For 13 crystals of space group P-62m that contain germanium, the lattice parameter a and density were calculated with PET-OMat-S using UPET, and the results are given in the following table. Unlike the other columns, the mean atomic mass was taken from the formula rather than calculated.

```
crystal       a (Å)  mean atomic mass (u)  density (g/cm³)
Pt2Ge        6.7489                   154            16.12
Pt6Si2Ge     6.5901                   144            15.71
W6Si2Ge      7.1086                   137            15.01
PdPtGe       6.6094                   125            13.14
HfRhGe       6.7129                   118            11.81
HfMnGe       6.6220                   102            10.64
Pd2Ge        6.8027                    95            10.26
FeRhGe       6.5087                    77             9.03
Ni2Ge        6.5645                    63             8.77
TiPdGe       6.6421                    76             7.92
VFeGe        6.4306                    60             7.52
CoSiGe       6.4826                    53             6.37
Zr3Ti3SiGe2  7.0634                    66             6.04
```

The highest density in the table was that of Pt2Ge (16.12 g/cm³), and the lowest was that of Zr3Ti3SiGe2 (6.04 g/cm³). The table showed a tendency for the density to be higher in crystals where the mean atomic mass was higher. This tendency did not hold for Zr3Ti3SiGe2 and VFeGe. Although Zr3Ti3SiGe2 had the higher mean atomic mass (66 u against 60 u), its density of 6.04 g/cm³ was lower than the 7.52 g/cm³ of VFeGe. Despite its heavier atoms, Zr3Ti3SiGe2 had a lower density than VFeGe. This followed entirely from the space they occupied: the volume per atom was 18.056 Å³ for Zr3Ti3SiGe2 and 13.198 Å³ for VFeGe. For the 3 crystals in the table that contain platinum, the density averaged 14.99 g/cm³. The remaining crystals averaged 9.34 g/cm³. The series Ni2Ge 8.77 g/cm³, Pd2Ge 10.26 g/cm³, Pt2Ge 16.12 g/cm³ differed only in one element, taken from successive rows of the same group, and showed a rise in density at each step.